Mean nearest-neighbour distance and surface energy of films with (001) faces

This table holds mean nearest-neighbour distance and surface energy of 10 films with (001) faces. Each value is a PET-OMAD-S+D3(BJ) result from UPET 0.3.1.

```
crystal         crystal structure    film  mean nearest-neighbour distance (Å)  surface energy (J/m²)
LiCl(001)               rock salt  15.4 Å                               2.4573                  0.403
TiCu4S4(001)                I-42m  10.5 Å                               2.2609                  0.697
LiF(001)                rock salt  22.0 Å                               1.9722                  0.719
ReTeS(001)                  F-43m  15.0 Å                               2.4509                  1.018
ZrSiO4(001)                I4_1/a   5.3 Å                               1.7291                  1.434
YN(001)                 rock salt   9.8 Å                               2.3317                  1.655
Ir2SbAsS2(001)               P2_1   5.9 Å                               2.3495                  1.819
Ta3N5(001)                   Cmcm  10.2 Å                               1.9439                  2.430
WMo2Si6(001)                 C222  19.7 Å                               2.4992                  2.744
CoSi(001)                   P2_13   6.6 Å                               2.2679                  3.092
```

No clear link between mean nearest-neighbour distance and surface energy appears here. Compare LiF(001) (mean nearest-neighbour distance 1.9722 Å, surface energy 0.719 J/m²) with Ta3N5(001) (mean nearest-neighbour distance 1.9439 Å, surface energy 2.430 J/m²). Close in the first, clearly apart in the second.

CoSi(001) has the highest surface energy in the table, 3.092 J/m². LiCl(001) has the lowest, 0.403 J/m². Split the table into the 3 crystals that contain silicon and the rest. The mean surface energy is 2.423 J/m² in the first group and 1.249 J/m² in the second.